## Niobium-doped crystals that contain oxygen: change in volume per atom, gap between filled and empty levels and distance to the site's neighbours

This table covers 13 niobium-doped crystals that contain oxygen. Their change in volume per atom, gap between filled and empty levels and distance to the site's neighbours were calculated with r2SCAN using the unnamed code.

```
crystal	crystal structure	defect	change in volume (%)	gap between filled and empty levels (eV)	mean distance to neighbours (Å)
ScVO4	I4_1/amd	Nb-doped, cell of 36 atoms	1.8	3.130	1.83
Sr3V2O8	R-3m	Nb-doped, cell of 26 atoms	2.9	4.119	1.83
LaVO4	I4_1/amd	Nb-doped, cell of 36 atoms	1.5	3.561	1.84
Na2MoO4	spinel	Nb-doped, cell of 28 atoms	1.1	0.000	1.85
BiVO4	I4_1/a	Nb-doped, cell of 24 atoms	1.9	2.436	1.87
SiO2	P3_221	Nb-doped, cell of 27 atoms	8.1	1.600	1.91
SrTi2PbO6	Pmm2	Nb-doped, cell of 40 atoms	0.5	0.000	2.00
ZrO2	P4_2/nmc	Nb-doped, cell of 24 atoms	-0.7	0.295	2.00
Ni3TeO6	R3	Nb-doped, cell of 40 atoms	-0.7	0.000	2.00
CdSnO3	R32	Nb-doped, cell of 40 atoms	0.9	0.000	2.02
PbTiO3	P4mm	Nb-doped, +2% biaxial strain in the (001) plane, cell of 40 atoms	0.0	0.000	2.02
Bi2SeO2	I4/mmm	Nb-doped, cell of 25 atoms	-2.1	0.000	2.11
Zr2HfTiO8	I-42m	Nb-doped, cell of 60 atoms	-0.3	1.075	2.17
```

Split by whether they contain vanadium, the crystals give mean gaps between filled and empty levels of 3.311 eV for the 4 that do and 0.330 eV for the others. In most cases, a crystal whose change in volume per atom is larger also has a larger gap between filled and empty levels. Compared with Nb-doped Zr2HfTiO8, Nb-doped Na2MoO4 has a larger change in volume per atom, 1.1 % against -0.3 %. Even so, its gap between filled and empty levels of 0.000 eV is smaller than that of Nb-doped Zr2HfTiO8, 1.075 eV.